Table of distance to the site's neighbours and change in volume per atom for point defects in crystals that contain aluminium

The table lists distance to the site's neighbours and change in volume per atom for 10 point defects in crystals that contain aluminium, all calculated at the HSE06 level with the unnamed code.

```
crystal  crystal structure                      defect  mean distance to neighbours (Å)  change in volume (%)
TiAlCu2            Heusler  Ag-doped, cell of 32 atoms                             2.69                   1.4
MgAl2O4               Cmcm  Ga-doped, cell of 70 atoms                             1.98                   0.7
AlAgTe2              I-42d  Bi-doped, cell of 32 atoms                             2.81                   0.6
TiAl                P4/mmm  Ta-doped, cell of 32 atoms                             2.84                   0.1
Ta4AlC3           P6_3/mmc                    12.5% Ti                             2.18                  -1.4
Al2Cu               I4/mcm                    12.5% Nb                             2.67                   3.7
AlIr             CsCl type  Au-doped, cell of 32 atoms                             2.62                   1.3
Ti2AlC            P6_3/mmc  Nb-doped, cell of 32 atoms                             2.14                   0.3
Al2Ru                 Fddd  Pb-doped, cell of 48 atoms                             2.75                   1.7
NbAlO4                C2/m   P-doped, cell of 48 atoms                             2.27                   2.5
```

For these entries, distance to the site's neighbours and change in volume per atom appear unrelated. Of all entries, Al2Cu with 12.5% Nb has the largest change in volume per atom (3.7 %) and Ta4AlC3 with 12.5% Ti the smallest (-1.4 %).